Crystals that contain titanium and their minimum direct gaps

We calculate the minimum direct gaps of 9 crystals that contain titanium with PBEsol in CP2K 2026.2, and the following table reports the results. Before these calculations, we relax the crystal structures with LDA. The column of mean atomic masses follows from the formulas and owes nothing to the calculations.

\begin{tabular}{lrrr}
\hline
crystal & structure & minimum direct gap (eV) & mean atomic mass (u) \\
\hline
Li8TiO6 & P6\_3cm & 4.407 & 13.29 \\
TiSnPb2O6 & P4/mmm & 1.581 & 67.70 \\
BaCaTi2O6 & Fm-3m & 1.856 & 36.91 \\
HfTiMn2O6 & R3 & 0.940 & 43.22 \\
BaSrTi2O6 & Fm-3m & 1.839 & 41.67 \\
BaTi2PbO6 & Fm-3m & 1.927 & 53.63 \\
ZrTiO4 & Pmmn & 2.293 & 33.85 \\
TiO2 & Pbcn & 2.727 & 26.62 \\
TiWO5 & I4mm & 0.633 & 44.53 \\
\hline
\end{tabular}

For the minimum direct gap, Li8TiO6 marks the upper end of the table at 4.407 eV, and TiWO5 marks the lower end at 0.633 eV. The minimum direct gap and the mean atomic mass largely run against each other: where the minimum direct gap is larger, the mean atomic mass is usually lower. TiSnPb2O6 and TiWO5 depart from the trend. With a minimum direct gap of 1.581 eV, TiSnPb2O6 exceeds TiWO5 (0.633 eV), yet the mean atomic mass of TiSnPb2O6, 67.70 u, is higher than that of TiWO5, 44.53 u.